Maximum zone-centre phonon frequency without LO shift and volume per atom of crystals of the CsCl type

For this table we took 8 crystals of the CsCl type and ran r2SCAN calculations in VASP 6.6.1 to get their maximum zone-centre phonon frequency without LO shift and volume per atom.

<table>
<tr><th>crystal</th><th>max. phonon at Γ, no LO shift (cm⁻¹)</th><th>volume per atom (Å³)</th></tr>
<tr><td>GaCo</td><td>244.0</td><td>11.49</td></tr>
<tr><td>ThSn</td><td>102.3</td><td>29.21</td></tr>
<tr><td>LuCd</td><td>112.5</td><td>24.31</td></tr>
<tr><td>BeCo</td><td>547.7</td><td>8.52</td></tr>
<tr><td>SrTl</td><td>90.7</td><td>33.74</td></tr>
<tr><td>CsI</td><td>58.3</td><td>49.10</td></tr>
<tr><td>TlBr</td><td>33.0</td><td>31.90</td></tr>
<tr><td>ThSb</td><td>110.7</td><td>28.87</td></tr>
</table>

We saw volume per atom run against maximum zone-centre phonon frequency without LO shift in the main, so that a higher maximum zone-centre phonon frequency without LO shift usually went with a smaller volume per atom. SrTl and TlBr were among the cases that broke the trend. With 90.7 cm⁻¹, SrTl had a maximum zone-centre phonon frequency without LO shift that was higher than the 33.0 cm⁻¹ of TlBr, and still its volume per atom of 33.74 Å³ was larger than the 31.90 Å³ of TlBr.